**Change in volume per atom, distance to the site's neighbours and density of states near the Fermi level of point defects in crystals that contain carbon**

GPAW 26.7.0 calculations with PBEsol give the change in volume per atom, distance to the site's neighbours and density of states near the Fermi level listed here for 12 point defects in crystals that contain carbon.

\begin{tabular}{lrrrrr}
\hline
crystal & crystal structure & defect & change in volume (\%) & mean distance to neighbours (Å) & DOS within 0.4 eV of the Fermi level (states/eV per atom) \\
\hline
Si2GeC & Pmn2\_1 & Al-doped, cell of 32 atoms & -2.1 & 1.960 & 0.14 \\
TaW2Mo2C5 & P3m1 & 25\% Mn & -2.2 & 2.058 & 0.34 \\
TiTa4VC4 & C2/m & 12.5\% Mo & -1.0 & 2.095 & 0.34 \\
Si3GeC2 & Cm & In-doped, cell of 24 atoms & 3.4 & 2.163 & 0.12 \\
V2InC & P6\_3/mmc & 12.5\% Cl, +1.5\% biaxial strain in the (0001) plane & 1.0 & 2.203 & 0.70 \\
WC & WC type & Ta-doped, cell of 36 atoms & 0.5 & 2.223 & 0.19 \\
HfNbC2 & P4/mmm & Zr-doped, cell of 32 atoms & 0.2 & 2.273 & 0.28 \\
ZrTaC2 & R-3m & Hf-doped, cell of 28 atoms & 0.8 & 2.277 & 0.27 \\
Re2C & P6\_3/mmc & 6.25\% Ag & 0.9 & 2.296 & 0.36 \\
Mo2C & Pbcn & Si-doped, cell of 24 atoms & 4.2 & 2.324 & 0.60 \\
NbWC2 & P-6m2 & P-doped, cell of 32 atoms & 3.0 & 2.381 & 0.36 \\
TaNbC & P3m1 & 16.7\% Pb & 2.7 & 2.603 & 0.37 \\
\hline
\end{tabular}

- Of all crystals here, TaNbC with 16.7% Pb has the largest distance to the site's neighbours and Al-doped Si2GeC the smallest.
- A larger change in volume per atom is mostly found in crystals whose distance to the site's neighbours is larger.
- The trend fails for Hf-doped ZrTaC2 against In-doped Si3GeC2. Distance to the site's neighbours: 2.277 Å and 2.163 Å. Change in volume per atom: 0.8 % and 3.4 %. So Hf-doped ZrTaC2 has the larger distance to the site's neighbours, yet its change in volume per atom is smaller.